Calculations with BLYP+D3, run in SIESTA 5.4.2, supply the band gap, density and volume per atom of the 10 crystals that contain tellurium in the table. The calculations play no part in the mean atomic mass, which the formula already gives.

```
crystal	band gap (eV)	mean atomic mass (u)	density (g/cm³)	volume per atom (Å³)
Zn6Cd2TeSeS6 (Pm)	0.63	63.5	4.582	23.012
Mg2PbTe2Se (Imm2)	1.57	98.3	4.615	35.381
Zn3CdTeS3 (R3m)	0.18	66.5	4.651	23.756
Cd6TeS5 (Cm)	0.56	80.2	4.915	27.097
ZnTe (zinc blende)	1.06	96.5	5.402	29.661
ZnCdTeSe (Pmm2)	0.55	96.1	5.481	29.114
AlInCu2Te4 (I-4)	0.52	97.4	5.507	29.375
ZnCd2Te3 (Cm)	0.59	112.2	5.516	33.770
Zn5TeC2 (P-62m)	0.16	59.8	5.882	16.886
ZnPbTeSe (Pmm2)	0.00	119.8	6.666	29.841
```

Of all entries, ZnPbTeSe shows the highest density (6.666 g/cm³), while Zn6Cd2TeSeS6 shows the lowest (4.582 g/cm³). The density and the band gap mostly move in opposite directions in this table. ZnCd2Te3 and Zn3CdTeS3 run against this trend: ZnCd2Te3 has the higher density (5.516 g/cm³ against 4.651 g/cm³), yet its band gap is larger, 0.59 eV against 0.18 eV. For Zn6Cd2TeSeS6 the density is 4.582 g/cm³ and for Mg2PbTe2Se it is 4.615 g/cm³, almost the same, but the band gap reaches 0.63 eV and 1.57 eV respectively. A mean density of 4.716 g/cm³ characterizes the 3 crystals that contain sulfur, while the remaining crystals average 5.581 g/cm³.